## Films with (11-20) faces and their surface energy and density of states near the Fermi level

Below are the surface energy and density of states near the Fermi level of 9 films with (11-20) faces. All values come from PBE calculations run in FLEUR MaX-R8.1.

<table>
<tr><th>crystal</th><th>crystal structure</th><th>film</th><th>surface energy (J/m²)</th><th>DOS within 0.2 eV of the Fermi level (states/eV per atom)</th></tr>
<tr><td>LuSi2(11-20)</td><td>P6/mmm</td><td>6.1 Å</td><td>0.63</td><td>0.36</td></tr>
<tr><td>In(11-20)</td><td>R-3m</td><td>9.0 Å</td><td>0.35</td><td>0.48</td></tr>
<tr><td>WN(11-20)</td><td>WC type</td><td>8.6 Å</td><td>1.66</td><td>0.53</td></tr>
<tr><td>TiBeB(11-20)</td><td>P-6m2</td><td>8.2 Å</td><td>3.32</td><td>0.57</td></tr>
<tr><td>CuAuSn2(11-20)</td><td>P-3m1</td><td>6.5 Å</td><td>0.71</td><td>0.59</td></tr>
<tr><td>TaAl(11-20)</td><td>R-3m</td><td>5.8 Å</td><td>1.82</td><td>0.81</td></tr>
<tr><td>RhRu(11-20)</td><td>R-3m</td><td>8.1 Å</td><td>2.66</td><td>1.52</td></tr>
<tr><td>Ir(11-20)</td><td>hcp</td><td>6.9 Å</td><td>2.79</td><td>1.64</td></tr>
<tr><td>Pt(11-20)</td><td>hcp</td><td>8.3 Å</td><td>1.83</td><td>2.13</td></tr>
</table>

Crystals with a higher density of states near the Fermi level mostly have a higher surface energy as well, though not in every case. Against this trend, Pt(11-20) has a higher density of states near the Fermi level than TiBeB(11-20) (2.13 states/eV per atom and 0.57 states/eV per atom), but its surface energy of 1.83 J/m² is lower than the 3.32 J/m² of TiBeB(11-20). At 3.32 J/m², the surface energy of TiBeB(11-20) is the highest in the set, while In(11-20) comes lowest with 0.35 J/m².